The table summarizes the work function, surface energy and band gap computed for 11 films with (110) faces, using the r2SCAN method as implemented in GPAW.

```
crystal	crystal structure	film	work function (eV)	surface energy (J/m²)	band gap (eV)
CaHg(110)	CsCl type	15.8 Å	3.213	0.637	0.00
TaNbRu2(110)	P4/mmm	10.7 Å	4.576	2.506	0.00
Ta3Ru(110)	P4/mmm	9.0 Å	4.567	2.862	0.00
NbAlRu2(110)	Heusler	8.7 Å	4.455	2.757	0.00
TiRu(110)	CsCl type	8.6 Å	4.608	2.775	0.00
Al2Ru(110)	I4/mmm	4.5 Å	4.549	1.907	0.00
NbFeSb(110)	half-Heusler	6.2 Å	4.147	2.130	0.00
V2RuMo(110)	Heusler	6.4 Å	4.761	3.026	0.00
SrB6(110)	Pm-3m	11.8 Å	4.894	3.037	0.00
AuSn(110)	CsCl type	14.8 Å	4.385	0.386	0.00
TaC(110)	zinc blende	17.0 Å	4.115	2.386	0.00
```

The highest surface energy is found for SrB6(110) (3.037 J/m²), the lowest for AuSn(110) (0.386 J/m²). Crystals with a higher surface energy tend to show a larger work function as well.

An exception is provided by TaC(110) and Al2Ru(110): TaC(110) has the higher surface energy (2.386 J/m² against 1.907 J/m²), yet its work function is smaller (4.115 eV against 4.549 eV). When the crystals are divided according to whether they contain ruthenium, mean surface energies of 2.639 J/m² (for the 6 that do) and 1.715 J/m² (for the others) are obtained.